## Crystals of space group Cm: band gaps

The 12 crystals of space group Cm in the table below are compared by their band gaps, which were computed with VASP 6.6.1 at the r2SCAN+rVV10 level. The crystal structures used here had already been relaxed with PBEsol before these calculations were carried out. The mean atomic mass is included for comparison, and it is obtained from the chemical formula rather than from the calculations. It should be kept in mind that calculations of this kind do not show whether all of these crystals can actually be made, and some of them exist only on paper.

\begin{tabular}{lrr}
\hline
crystal & mean atomic mass (u) & band gap (eV) \\
\hline
Al2SiGeO7 & 24 & 4.410 \\
Ga2SiGeO7 & 32 & 3.763 \\
In2SiGeO7 & 40 & 3.123 \\
Al3GaIn2P6 & 47 & 1.644 \\
Zn2CdO3 & 49 & 0.478 \\
AlGa3In2P6 & 54 & 1.651 \\
Al4BSb2As3 & 59 & 0.000 \\
Ta3Si3C5 & 62 & 0.000 \\
SiGe8SnC2 & 63 & 0.000 \\
MgCdTe2 & 98 & 2.042 \\
AlIn4Sb3As2 & 100 & 0.273 \\
TaNbVTe6 & 121 & 0.000 \\
\hline
\end{tabular}

In the series Al2SiGeO7 4.410 eV, Ga2SiGeO7 3.763 eV, In2SiGeO7 3.123 eV, only one element changes as it moves down a group of the periodic table, and the band gap falls at each step. In most cases, the crystals with a larger band gap are the ones whose mean atomic mass is lower, so the two properties tend to change in opposite directions. When MgCdTe2 and Zn2CdO3 are compared, the tendency is reversed: MgCdTe2 has the larger band gap, 2.042 eV against 0.478 eV, yet its mean atomic mass is higher, 98 u against 49 u.